# Computed refractive index and effective hole mass for crystals that contain phosphorus

Table 1 lists the refractive index and effective hole mass of 8 crystals that contain phosphorus. I calculated all values with PBE in the unnamed code.

| crystal | structure | long-wavelength refractive index | hole mass (mₑ) |
|---|---|---|---|
| GaP | zinc blende | 3.260 | 0.20 |
| Al2Ga2AsP3 | Cm | 3.141 | 0.21 |
| Al2GaInP4 | P-4m2 | 3.068 | 0.26 |
| Al3As2P | I-4m2 | 2.999 | 0.27 |
| BP | zinc blende | 3.026 | 0.28 |
| Al4AsP3 | Amm2 | 2.904 | 0.31 |
| AlP | zinc blende | 2.849 | 0.35 |
| YAlP2 | P3m1 | 2.932 | 1.31 |

The calculated effective hole mass is smallest for GaP, with 0.20 mₑ, and largest for YAlP2, with 1.31 mₑ. I observe a general tendency for the refractive index to be lower in crystals whose effective hole mass is larger, with some exceptions. An exception is BP: its effective hole mass of 0.28 mₑ is larger than that of Al3As2P (0.27 mₑ), but its refractive index is higher, 3.026 compared with 2.999.